Each row is one of 8 crystals that contain cadmium, with its effective hole mass and volume per atom as calculated with PW91 in SIESTA.

| crystal | structure | hole mass (mₑ) | volume per atom (Å³) |
|---|---|---|---|
| MgCd4SeS4 | R3m | 0.4 | 26.3 |
| MgZn3Cd2O6 | Cm | 0.4 | 13.7 |
| Cd7SeS6 | R3m | 0.4 | 26.8 |
| Cd4HgS5 | R3m | 0.3 | 26.3 |
| Cd4Te3Se | Cm | 0.2 | 34.6 |
| Mg3Cd2TeS4 | R3m | 0.3 | 26.5 |
| Mg3CdO4 | P3m1 | 1.1 | 13.5 |
| MgCd3Se2S2 | Cm | 0.3 | 27.2 |

- Of all the crystals here, Cd4Te3Se gives the largest volume per atom, 34.6 Å³, and Mg3CdO4 the smallest volume per atom, 13.5 Å³.
- There's a trend here: go to a larger effective hole mass and the volume per atom tends to be smaller.
- Not every pair fits. With 0.4 mₑ, Cd7SeS6 has a larger effective hole mass than Cd4HgS5 (0.3 mₑ), and still its volume per atom of 26.8 Å³ is larger than that of Cd4HgS5, 26.3 Å³.

Whether all of these crystals can be made is not something these calculations show, and some are known only on paper.